## Calculated distance to the site's neighbours, maximum gap near the Fermi level and change in volume per atom of point defects in crystals that contain phosphorus

This table summarizes distance to the site's neighbours, maximum gap near the Fermi level and change in volume per atom of 17 point defects in crystals that contain phosphorus, as computed at the r2SCAN level with VASP 6.6.1.

```
crystal     crystal structure                      defect  mean distance to neighbours (Å)  max. gap near the Fermi level (eV)  change in volume (%)
AlIn2AsP2                P3m1  Te-doped, cell of 24 atoms                            2.839                                1.06                  2.61
AlP               zinc blende                    6.25% Br                            2.774                                1.41                  1.18
In4AsP3                 P-43m  Se-doped, cell of 32 atoms                            2.732                                0.70                  1.25
Al5GaSb2P4                 Cm                      10% Mg                            2.619                                0.21                  0.34
GaIn2P3                  Imm2  Sn-doped, cell of 30 atoms                            2.583                                1.10                  0.96
Ga2AsP                  P-4m2                       5% Hg                            2.545                                1.35                  0.81
AlInAsP                    Pm  Mg-doped, cell of 24 atoms                            2.521                                1.47                 −0.79
InP               zinc blende  Li-doped, cell of 32 atoms                            2.450                                1.20                 −1.15
CdSiP2                  I-42d                      25% Ga                            2.429                                0.93                 −2.28
AlInP2                     Cm                    11.1% Zn                            2.407                                1.82                 −1.39
GaP               zinc blende                    6.25% Ge                            2.391                                1.45                  0.32
Ga5InP6                  P3m1  Al-doped, cell of 36 atoms                            2.372                                1.32                  0.09
BP                   wurtzite                    4.17% Sn                            2.354                                1.01                  3.88
Be2SiGeP4                 I-4   S-doped, cell of 32 atoms                            2.285                                0.96                 −0.02
B5Sb2AsP2                 R3m  Bi-doped, cell of 30 atoms                            2.272                                0.46                  0.90
Al2PN                      Cm                    16.7% Zn                            2.006                                1.64                 −0.06
Al3P2N                   P3m1   O-doped, cell of 24 atoms                            1.735                                0.31                  6.63
```

We see no systematic dependence of change in volume per atom on distance to the site's neighbours here. With 2.839 Å, the distance to the site's neighbours of Te-doped AlIn2AsP2 is the largest in the set. At the other end, O-doped Al3P2N has 1.735 Å.